We calculate the mean nearest-neighbour distance and density of 6 crystals of space group I-4 with PBE+U, running SIESTA 5.4.2, and collect the results in this table. The mean atomic mass does not come from the calculations. It follows directly from the formula.

| crystal | mean atomic mass (u) | mean nearest-neighbour distance (Å) | density (g/cm³) |
|---|---|---|---|
| ZrHf2TiS8 | 62.7 | 2.451 | 5.06 |
| BaSrTiSnO6 | 48.8 | 2.156 | 5.94 |
| ZrHf2TiO8 | 52.0 | 2.002 | 7.67 |
| LuV2BiO8 | 51.2 | 1.861 | 6.76 |
| YV2InO8 | 36.1 | 1.849 | 5.05 |
| SiCO4 | 17.3 | 1.444 | 2.77 |

The table's largest mean nearest-neighbour distance belongs to ZrHf2TiS8 (2.451 Å), its smallest to SiCO4 (1.444 Å). A higher mean atomic mass generally goes with a larger mean nearest-neighbour distance in this table. ZrHf2TiO8 and BaSrTiSnO6 run against this tendency: ZrHf2TiO8 has the higher mean atomic mass (52.0 u against 48.8 u), yet its mean nearest-neighbour distance is smaller (2.002 Å against 2.156 Å).